**Results for crystals of three elements: volume per atom and maximum zone-centre phonon frequency without LO shift**

Here the calculated volume per atom and maximum zone-centre phonon frequency without LO shift are shown for 9 crystals of three elements. The values come from PET-OMat-S calculations carried out in UPET.

<table>
<tr><th>crystal</th><th>volume per atom (Å³)</th><th>max. phonon at Γ, no LO shift (cm⁻¹)</th></tr>
<tr><td>Ga2SbAs (P3m1)</td><td>26.92</td><td>233.4</td></tr>
<tr><td>Hg6PbS7 (R3m)</td><td>28.16</td><td>261.9</td></tr>
<tr><td>ZrHfS4 (P2_1/m)</td><td>20.33</td><td>341.9</td></tr>
<tr><td>HfAl3Co4 (Im-3m)</td><td>12.70</td><td>346.3</td></tr>
<tr><td>Hf2SiPb (Pmn2_1)</td><td>21.13</td><td>350.2</td></tr>
<tr><td>CaPd2P2 (I4/mmm)</td><td>16.98</td><td>424.5</td></tr>
<tr><td>Ti2CrN3 (I4/mmm)</td><td>9.34</td><td>585.5</td></tr>
<tr><td>GaInN2 (Cm)</td><td>13.76</td><td>639.3</td></tr>
<tr><td>TaWC (P3m1)</td><td>13.28</td><td>652.1</td></tr>
</table>

Across most of the table, the crystals with a larger volume per atom are the ones with a lower maximum zone-centre phonon frequency without LO shift. One exception is CaPd2P2 compared with HfAl3Co4: its volume per atom is larger, 16.98 Å³ against 12.70 Å³, but its maximum zone-centre phonon frequency without LO shift of 424.5 cm⁻¹ is higher than the 346.3 cm⁻¹ of HfAl3Co4. Of the crystals in the table, TaWC has the highest maximum zone-centre phonon frequency without LO shift, at 652.1 cm⁻¹, and Ga2SbAs has the lowest, at 233.4 cm⁻¹.